Crystals of space group Amm2: calculated formation energy and density of states near the Fermi level

This memo covers 14 crystals of space group Amm2. Their formation energy and density of states near the Fermi level come from PBEsol calculations run in VASP 6.6.1 and are given in the table that follows.

| crystal | formation energy (eV/atom) | DOS within 0.2 eV of the Fermi level (states/eV per atom) |
|---|---|---|
| TaNbMoP3 | -0.95 | 0.34 |
| VMnC2 | 0.14 | 0.75 |
| Co4NiRu3 | 0.11 | 1.19 |
| LaTiCoAu | -0.16 | 1.01 |
| ZrTiGe2 | -0.59 | 0.44 |
| TaWSi2Ge2 | -0.29 | 0.26 |
| Ca2CdSb | -0.70 | 0.29 |
| Ca2ZnAg | -0.26 | 0.66 |
| V6BC3 | -0.56 | 0.50 |
| ZrTeSe5 | -0.27 | 0.45 |
| La2PtSi6 | -0.59 | 0.36 |
| Mn2Fe5Ni | 0.11 | 1.61 |
| Ta2V3CN4 | -1.08 | 0.40 |
| Hf2NiCu | -0.31 | 0.99 |

The table shows a positive tendency between density of states near the Fermi level and formation energy. A higher density of states near the Fermi level mostly comes with a higher formation energy. Ta2V3CN4 and TaWSi2Ge2 go against this tendency. The density of states near the Fermi level of Ta2V3CN4 (0.40 states/eV per atom) is higher than that of TaWSi2Ge2 (0.26 states/eV per atom), yet its formation energy (-1.08 eV/atom) is lower than the formation energy of TaWSi2Ge2 (-0.29 eV/atom). LaTiCoAu and VMnC2 form a further exception. LaTiCoAu has 1.01 states/eV per atom for its density of states near the Fermi level and VMnC2 has 0.75 states/eV per atom, so the density of states near the Fermi level of LaTiCoAu is higher. Even so, LaTiCoAu has a formation energy of -0.16 eV/atom, which is lower than the 0.14 eV/atom of VMnC2. Splitting the table by whether the crystals contain tantalum gives a mean formation energy of -0.77 eV/atom for those 3 crystals and -0.28 eV/atom for the rest.